Mean nearest-neighbour distance and interlayer binding energy in a set of sheets that contain sulfur

For 10 sheets that contain sulfur, the mean nearest-neighbour distance and interlayer binding energy were calculated with r2SCAN+D3(BJ) using GPAW 26.7.0, and the results are collected in the table below.

```
crystal                        form  mean nearest-neighbour distance (Å)  binding energy of the two layers (J/m²)
GaS              parallel, S over S                               2.3359                                   0.1643
Al2SeS         parallel, Se over Al                               2.3777                                   0.2374
TaS2         turned 180°, S over Ta                               2.4677                                   0.4087
GaInSeS  parallel, Se over a hollow                               2.4913                                   0.2508
MoTeS        turned 180°, Te over S                               2.5175                                   0.3024
WTeS            parallel, S over Te                               2.5200                                   0.3058
In2SeS       turned 180°, S over Se                               2.5813                                   0.1521
HfSeS           parallel, Se over S                               2.5846                                   0.2066
SnSeS           parallel, Se over S                               2.6239                                   0.1677
Bi2S3           parallel, S over Bi                               2.7727                                   0.2775
```

Within this set, knowing the interlayer binding energy of a crystal says little about its mean nearest-neighbour distance. Among the crystals that contain selenium, 5 in all, the mean interlayer binding energy comes to 0.2029 J/m², whereas the other entries give a mean of 0.2917 J/m².